# A table of transverse speed of sound and elastic constant C12 for elemental crystals

For 11 elemental crystals, the transverse speed of sound and elastic constant C12 were calculated with SevenNet-0, using SevenNet 0.13.0. The results are gathered in the table below.

```
crystal        transverse speed of sound (km/s)  C12 (GPa)
Ta (bcc)                                  0.811     183.43
Sb (bcc)                                  0.999      47.57
Mo (bcc)                                  1.262     217.31
W (bcc)                                   1.291     267.13
Bi (Pm-3m)                                1.443       9.37
Mn (fcc)                                  2.300     241.33
Fe (fcc)                                  2.491      29.98
Fe (bcc)                                  2.627      83.15
Co (hcp)                                  2.682      62.40
Al (P6_3/mmc)                             2.885      64.87
Si (diamond)                              4.727      69.78
```

No clear connection between the elastic constant C12 and the transverse speed of sound can be seen among the crystals listed. Among the crystals in the table, Si has the highest transverse speed of sound (4.727 km/s), and Ta has the lowest transverse speed of sound (0.811 km/s).